**Comparing maximum atomic spin moment and Fermi velocity across crystals with the Heusler structure**

The table below gives the maximum atomic spin moment and Fermi velocity for 9 crystals with the Heusler structure. All numbers come from r2SCAN calculations run in the unnamed code.

| crystal | max. spin moment of an atom (μB) | mean Fermi velocity (×10⁵ m/s) |
|---|---|---|
| TiAl2Pt | 1.5 | 4.36 |
| TmInCu2 | 1.7 | 1.30 |
| CrCo2Si | 2.0 | 2.51 |
| CoRu2Sn | 2.4 | 3.67 |
| MnAlCo2 | 2.9 | 1.82 |
| FeCo2Si | 3.1 | 8.95 |
| MnNi2Sn | 3.8 | 5.65 |
| MnGaPt2 | 4.0 | 7.56 |
| GdLuIn2 | 7.2 | 5.76 |

Most crystals with a larger maximum atomic spin moment also show a higher Fermi velocity. This does not have to hold for every pair. One exception can be seen when MnAlCo2 is compared with TiAl2Pt. MnAlCo2 has the larger maximum atomic spin moment, 2.9 μB against 1.5 μB. But its Fermi velocity is lower, 1.82 ×10⁵ m/s against 4.36 ×10⁵ m/s. FeCo2Si has a Fermi velocity of 8.95 ×10⁵ m/s. This is the highest Fermi velocity in the table. TmInCu2 has the lowest Fermi velocity, at 1.30 ×10⁵ m/s.